Elastic constant C12, volume per atom, elastic constant C44 and Poisson's ratio computed for crystals of four elements

Table 1 gives calculated values of elastic constant C12, volume per atom, elastic constant C44 and Poisson's ratio for 17 crystals of four elements. The calculations used MACE-MPA-0 and were run in MACE 0.3.16.

| crystal | C12 (GPa) | volume per atom (Å³) | C44 (GPa) | Poisson's ratio |
|---|---|---|---|---|
| Mg2Zn2TeSe3 (R3m) | 31.45 | 27.2 | 15.57 | 0.32 |
| Y4GaAgHg2 (R-3m) | 46.45 | 24.8 | 21.00 | 0.33 |
| In3AgSe2N2 (P-4m2) | 34.29 | 21.6 | 21.16 | 0.36 |
| HfMnCu2S4 (I-42m) | 61.76 | 20.6 | 21.67 | 0.38 |
| CuAgSnBi (P3m1) | 46.62 | 23.1 | 21.86 | 0.36 |
| MgZn3Cd2O6 (P3m1) | 83.04 | 13.8 | 22.93 | 0.38 |
| Li2BiSbS4 (P4/mmm) | 21.97 | 21.0 | 25.53 | 0.27 |
| CaTiSeO2 (P4/mmm) | 114.37 | 16.0 | 25.79 | 0.26 |
| Sr2LaRuO6 (R-3) | 97.97 | 15.1 | 30.24 | 0.36 |
| SrNb2PbO6 (P4/mmm) | 108.95 | 13.7 | 37.90 | 0.35 |
| BaNb2PbO6 (P4/mmm) | 110.24 | 14.2 | 41.13 | 0.35 |
| Mg2HfTiO6 (P4/mmm) | 178.72 | 12.6 | 48.54 | 0.33 |
| CaRu2PbO6 (P4/mmm) | 147.14 | 12.5 | 49.98 | 0.38 |
| Nb2MoCN2 (P-6m2) | 244.16 | 10.9 | 68.49 | 0.35 |
| Sr2ZrSnO6 (P4/m) | 88.51 | 14.1 | 82.09 | 0.25 |
| LiMg6InO8 (P4/mmm) | 101.01 | 10.1 | 113.94 | 0.23 |
| HfCrCN (P4/mmm) | 186.02 | 10.4 | 123.13 | 0.23 |

Of the crystals listed, Mg2Zn2TeSe3 has the largest volume per atom, at 27.2 Å³. The smallest volume per atom belongs to LiMg6InO8, at 10.1 Å³. Crystals with a higher elastic constant C44 tend to have a smaller volume per atom. One exception concerns Sr2LaRuO6 and MgZn3Cd2O6. Of the two, Sr2LaRuO6 has the higher elastic constant C44, at 30.24 GPa compared with 22.93 GPa. Its volume per atom of 15.1 Å³ is nevertheless larger than the 13.8 Å³ found for MgZn3Cd2O6.